Calculations with r2SCAN+rVV10, performed in the unnamed code, provide the band gap and mean nearest-neighbour distance of the 13 crystals that contain chlorine tabulated below. The mean atomic mass in the table is not a calculated result but follows directly from the chemical formula.

| crystal | structure | band gap (eV) | mean nearest-neighbour distance (Å) | mean atomic mass (u) |
|---|---|---|---|---|
| MgCl2 | CdI2 type | 6.330 | 2.4991 | 31.7 |
| CsCaCl3 | cubic perovskite | 6.111 | 2.9054 | 55.9 |
| CaMg3Cl8 | C2/m | 6.007 | 2.5281 | 33.0 |
| Ca3MgCl8 | C2/m | 5.476 | 2.6066 | 35.7 |
| CaCl2 | fluorite | 5.282 | 2.8853 | 37.0 |
| BaBiClO2 | Cmcm | 3.702 | 2.4967 | 82.8 |
| CrCl3 | P3_212 | 2.501 | 2.3444 | 39.6 |
| NiCl2 | R-3m | 2.210 | 2.3886 | 43.2 |
| KMnAgCl6 | P312 | 0.516 | 2.4200 | 46.1 |
| Ga2CCl2 | P-3m1 | 0.188 | 2.3033 | 44.5 |
| Rb2SbCl6 | Fm-3m | 0.000 | 2.7441 | 56.2 |
| Y2Bi2AsCl | P3m1 | 0.000 | 2.9621 | 117.7 |
| Lu2Bi2AsCl | P3m1 | 0.000 | 2.9311 | 146.4 |

The data suggest an inverse link between mean atomic mass and band gap, in the sense that a smaller band gap is mostly found together with a higher mean atomic mass. Against this tendency, CsCaCl3 has a higher mean atomic mass than CrCl3 (55.9 u and 39.6 u) but a larger band gap (6.111 eV and 2.501 eV). The comparison between BaBiClO2 and Ga2CCl2 yields an additional exception, since BaBiClO2 combines the higher mean atomic mass (82.8 u versus 44.5 u) with a band gap that is larger than that of Ga2CCl2 (3.702 eV versus 0.188 eV).